This table holds calculated layer spacing and mean nearest-neighbour distance for 7 sheets that contain gallium. The method is PET-MAD-S 1.6+D3(BJ), and the program is UPET 0.3.1.

| crystal | form | layer spacing (Å) | mean nearest-neighbour distance (Å) |
|---|---|---|---|
| GaInSe2 | 2 layers | 8.1930 | 2.5586 |
| GaSbSe2S | turned 180°, Se over Sb | 9.2105 | 2.6203 |
| GaIn3Te4 | 3 layers | 8.7130 | 2.7289 |
| Ga2SeS | 3 layers | 7.8582 | 2.3944 |
| GaTlGe2Te2 | 2 layers | 11.9854 | 2.5948 |
| Ga3In3Te2Se4 | 2 layers | 8.3636 | 2.5513 |
| Ga6TeSe3S2 | 3 layers | 8.0160 | 2.4278 |

The layer spacing is largest for GaTlGe2Te2, at 11.9854 Å, and smallest for Ga2SeS, at 7.8582 Å. By and large, the crystals with the larger layer spacing are also those with the larger mean nearest-neighbour distance. GaTlGe2Te2 and GaIn3Te4 break the pattern. The layer spacing of GaTlGe2Te2 is larger (11.9854 Å against 8.7130 Å), but its mean nearest-neighbour distance is smaller (2.5948 Å against 2.7289 Å).